## Formation energy, minimum optical phonon frequency, elastic constant C12 and elastic constant C33 of crystals that contain hafnium

Here you will find 13 crystals that contain hafnium, each with its formation energy, minimum optical phonon frequency, elastic constant C12 and elastic constant C33 as calculated in UPET at the PET-OMAD-S level.

| crystal | structure | formation energy (eV/atom) | min. optical phonon at Γ (cm⁻¹) | C12 (GPa) | C33 (GPa) |
|---|---|---|---|---|---|
| HfSiGe2 | P-4m2 | 0.3498 | 46.1 | 38.3 | 131.2 |
| Hf3Nb2Al3 | P6_3/mcm | -0.3197 | 40.6 | 103.0 | 177.2 |
| Hf3Cu4As2 | P-62m | -0.5217 | 82.3 | 97.5 | 191.4 |
| Hf3Sn3N8 | P-6 | -0.6757 | -219.1 | 117.3 | 239.7 |
| Hf2W2PbS6 | P4/mmm | -0.7235 | -71.3 | 39.8 | 130.7 |
| Mg2HfGeSe6 | R3 | -0.8561 | 62.0 | 50.1 | 84.4 |
| Hf3Ti2Si3 | P6_3/mcm | -0.8737 | 67.2 | 118.9 | 258.4 |
| Hf2SN | P4/mmm | -1.3078 | -58.4 | 195.8 | 450.6 |
| Hf4CN2 | I-4m2 | -1.4478 | 129.9 | 111.6 | 403.2 |
| HfTiN2 | P-6m2 | -1.8575 | 184.2 | 153.8 | 520.2 |
| Zr2Hf2Ti3N7 | R3m | -1.9267 | 73.7 | 132.9 | 384.6 |
| ZrHfTi2N4 | R3m | -1.9301 | 116.0 | 135.6 | 393.2 |
| ZrHfN2 | R-3m | -1.9679 | 146.1 | 138.8 | 373.5 |

The highest formation energy belongs to HfSiGe2, and the lowest to ZrHfN2. The formation energy mostly falls as the elastic constant C12 rises. Hf3Nb2Al3 does not fit this tendency. Its elastic constant C12 is higher than that of Hf2W2PbS6 (103.0 GPa against 39.8 GPa), yet its formation energy is higher (-0.3197 eV/atom against -0.7235 eV/atom). If a phonon frequency below is negative, read it as imaginary. That is a sign the structure, in this form, is not stable.